Crystals of space group C222 that contain arsenic: calculated effective hole mass, lattice parameter b and lattice parameter c

This table collects LDA results for the effective hole mass, lattice parameter b and lattice parameter c of 7 crystals of space group C222 that contain arsenic. I performed the calculations with CP2K.

```
crystal	hole mass (mₑ)	b (Å)	c (Å)
In6AsP5	0.073	17.613	5.8749
AlGaIn4As2P4	0.118	17.346	5.7535
Al5InAs6	0.271	17.078	5.6970
Al6SbAs4P	0.257	16.996	5.6767
Al6AsP5	0.323	16.381	5.4626
Ga6AsP5	0.179	16.308	5.4392
Al4Ga2As4PN	0.179	15.906	5.3919
```

I find the largest lattice parameter c for In6AsP5 and the smallest for Al4Ga2As4PN, at 5.8749 Å and 5.3919 Å respectively. Sorting the crystals by lattice parameter b gives exactly the same order as sorting them by lattice parameter c. Along the series Al6AsP5 5.4626 Å, Ga6AsP5 5.4392 Å, In6AsP5 5.8749 Å, the lattice parameter c does not change in one direction throughout. Averaged over the 3 crystals that contain indium, the lattice parameter c is 5.7751 Å. The remaining crystals average 5.4926 Å.